Crystals of space group R3 that contain oxygen, volume per atom and effective electron mass

The following 15 crystals of space group R3 that contain oxygen are listed with their volume per atom and effective electron mass, as calculated in VASP with PBE.

```
crystal          volume per atom (Å³)  electron mass (mₑ)
LuAlGa2O6                       10.54                0.30
Y2AlInO6                        12.65                0.42
YAl2GaO6                        10.34                0.38
Li2BiAsO6                       11.53                0.49
MgSn2PbO6                       13.41                0.68
AlBiO3                          12.59                1.40
ScAlGaBiO6                      11.27                0.81
GaBi3O6                         15.22                1.45
LuSc3O6                         12.34                1.96
LaAlBi2O6                       14.79                0.83
Y3AlO6                          12.89                0.52
LuIn3O6                         13.39                0.23
ZrMn2SnO6                       12.23                0.36
KLi2Ta2Nb2AgO12                 12.41                2.70
Ca2MgZn3O6                      13.98                0.26
```

In this table, effective electron mass does not follow volume per atom in any clear way. Although AlBiO3 and KLi2Ta2Nb2AgO12 are nearly equal in volume per atom, at 12.59 Å³ and 12.41 Å³, their effective electron mass differs clearly, at 1.40 mₑ and 2.70 mₑ. Volume per atom ranges from 10.34 Å³ for YAl2GaO6 to 15.22 Å³ for GaBi3O6.